Each of the 6 crystals of space group Cmcm in the table has been treated with RPBE in VASP 6.6.1, and the lattice parameter b and mean nearest-neighbour distance given there are the results of these calculations.

```
crystal,b (Å),mean nearest-neighbour distance (Å)
WB,8.540,2.1103
MoB,8.566,2.0963
TaB,8.761,2.1589
NbB,8.790,2.1582
NbP,8.951,2.5174
NbC,10.358,2.1886
```

Where the lattice parameter b is larger, the mean nearest-neighbour distance is usually larger too. A comparison of MoB with WB runs the other way. With 8.566 Å against 8.540 Å, the lattice parameter b of MoB is larger, while its mean nearest-neighbour distance, 2.0963 Å against 2.1103 Å, is smaller. Of the crystals listed, NbP has the largest mean nearest-neighbour distance, at 2.5174 Å, and MoB the smallest, at 2.0963 Å.